### Overview of the calculated band gap and mean nearest-neighbour distance of sheets that contain bromine

The band gap and mean nearest-neighbour distance of 9 sheets that contain bromine are listed in the table below. All values were calculated with r2SCAN in GPAW.

| crystal | band gap (eV) | mean nearest-neighbour distance (Å) |
|---|---|---|
| Zn2PBr | 0.7 | 2.3549 |
| NbS2Br2 | 1.9 | 2.3984 |
| Cr2I2Br3Cl | 1.8 | 2.5163 |
| MgGeBr6 | 2.0 | 2.5202 |
| CdGeBr6 | 1.9 | 2.5357 |
| ZnBr2 | 4.1 | 2.6221 |
| Bi2BrCl5 | 3.7 | 2.7467 |
| ZrBr2 | 0.7 | 2.7628 |
| AgSbBr4 | 1.7 | 2.8213 |

The mean nearest-neighbour distance is largest for AgSbBr4 (2.8213 Å) and smallest for Zn2PBr (2.3549 Å). No clear relation between mean nearest-neighbour distance and band gap is apparent in this table. For Bi2BrCl5 and ZrBr2, the mean nearest-neighbour distance is almost identical (2.7467 Å against 2.7628 Å), whereas the band gap differs clearly (3.7 eV against 0.7 eV).